In the following table I have gathered the substitution energy, density of states near the Fermi level, distance to the site's neighbours and change in volume per atom of 8 niobium-doped crystals, which were obtained from r2SCAN calculations carried out in the unnamed plane-wave code.

| crystal | crystal structure | defect | substitution energy (eV) | DOS within 0.4 eV of the Fermi level (states/eV per atom) | mean distance to neighbours (Å) | change in volume (%) |
|---|---|---|---|---|---|---|
| Ti4O5 | I4/m | Nb-doped, cell of 36 atoms | 1.796 | 0.4 | 2.148 | 1.157 |
| VWN2 | Pmm2 | Nb-doped, cell of 32 atoms | 0.335 | 0.4 | 2.165 | 1.608 |
| ZrHf3Ti2N6 | C2/m | Nb-doped, cell of 24 atoms | 1.350 | 0.4 | 2.260 | 0.849 |
| HfB2 | P6/mmm | Nb-doped, cell of 24 atoms | 0.914 | 0.1 | 2.495 | -0.925 |
| Sc7P3 | P6_3mc | Nb-doped, cell of 40 atoms | 0.180 | 0.8 | 2.655 | -0.891 |
| Pd | fcc | Nb-doped, cell of 27 atoms | -3.032 | 1.4 | 2.734 | 0.396 |
| TaRe | Cmmm | Nb-doped, cell of 32 atoms | 0.076 | 0.5 | 2.755 | 0.002 |
| Au5Sn | R32 | Nb-doped, cell of 24 atoms | 0.202 | 0.4 | 2.933 | 0.150 |

Crystals with a higher density of states near the Fermi level tend to have a lower substitution energy, although this is a general tendency and not a strict rule. An example that breaks the trend is Nb-doped Ti4O5, whose density of states near the Fermi level of 0.4 states/eV per atom is higher than the 0.1 states/eV per atom of Nb-doped HfB2, but whose substitution energy of 1.796 eV is higher than the 0.914 eV of Nb-doped HfB2. At 1.796 eV, the substitution energy of Nb-doped Ti4O5 is the highest in the table, whereas Nb-doped Pd has the lowest substitution energy, with -3.032 eV. The defect energies refer to neutral defects, where atoms are exchanged with the pure elements.